**Calculated values of density of states near the Fermi level, outward shift of the neighbours and defect formation energy across titanium vacancies**

We compute the density of states near the Fermi level, outward shift of the neighbours and defect formation energy of 14 titanium vacancies with PBE, using Quantum ESPRESSO 7.5, and collect the results in the table below.

```
crystal    crystal structure                                                defect  DOS within 0.4 eV of the Fermi level (states/eV per atom)  mean outward shift of neighbours (Å)  defect formation energy (eV)
TiTaNi4                F-43m                          Ti vacancy, cell of 23 atoms                                                        1.1                                 −0.05                          1.99
Ti8Si7Ge                P2/m  Ti vacancy (next to 8 Si and 4 Ti), cell of 31 atoms                                                        0.7                                 −0.07                          1.56
HfTiN                 Pmn2_1                          Ti vacancy, cell of 23 atoms                                                        0.6                                  0.06                          3.60
Ti2CN                   R-3m    Ti vacancy (next to 3 C and 3 N), cell of 31 atoms                                                        0.3                                  0.07                          5.79
Ti4AlInC2              P-6m2            Ti vacancy (site 2 of 2), cell of 31 atoms                                                        0.5                                  0.09                          5.04
Ti4CN3                  Cmmm    Ti vacancy (next to 2 C and 4 N), cell of 31 atoms                                                        0.3                                  0.06                          4.66
HfTiC2                  R-3m                          Ti vacancy, cell of 27 atoms                                                        0.3                                  0.10                          8.87
Ti2Cd                 I4/mmm                          Ti vacancy, cell of 26 atoms                                                        0.9                                 −0.02                          2.59
Zr2TiN3                P-3m1                          Ti vacancy, cell of 23 atoms                                                        0.3                                  0.10                          3.33
Ti2NbCN2                P3m1            Ti vacancy (next to 6 N), cell of 23 atoms                                                        0.3                                  0.09                          3.44
Ti3NbSi4                Pmmm            Ti vacancy (site 3 of 3), cell of 31 atoms                                                        0.6                                 −0.09                          1.92
TiCrS4                  Cmmm                          Ti vacancy, cell of 23 atoms                                                        0.6                                  0.05                          6.27
TiNbAlC                P-3m1                          Ti vacancy, cell of 31 atoms                                                        0.5                                  0.09                          5.66
TiO                    P-62m            Ti vacancy (3-fold site), cell of 35 atoms                                                        0.3                                  0.02                          2.89
```

Averaged over the 6 crystals that contain carbon, the outward shift of the neighbours is 0.08 Å. The other crystals give a mean of 0.00 Å. The density of states near the Fermi level and the outward shift of the neighbours run in opposite directions: where the density of states near the Fermi level is higher, the outward shift of the neighbours is usually smaller. The Ti vacancy in Ti4AlInC2 and the Ti vacancy in TiO illustrate a departure: the density of states near the Fermi level is 0.5 states/eV per atom for the Ti vacancy in Ti4AlInC2 and 0.3 states/eV per atom for the Ti vacancy in TiO, but the outward shift of the neighbours of the Ti vacancy in Ti4AlInC2 (0.09 Å) is larger than that of the Ti vacancy in TiO (0.02 Å). The trend also fails for the Ti vacancy in TiNbAlC relative to the Ti vacancy in Ti4CN3. For the Ti vacancy in TiNbAlC we obtain a density of states near the Fermi level of 0.5 states/eV per atom and an outward shift of the neighbours of 0.09 Å, and for the Ti vacancy in Ti4CN3 the values are 0.3 states/eV per atom and 0.06 Å. Thus the Ti vacancy in TiNbAlC has the higher density of states near the Fermi level but the larger outward shift of the neighbours. The defects carry no charge, and we compute their energies with the pure elements as the reservoir for exchanged atoms.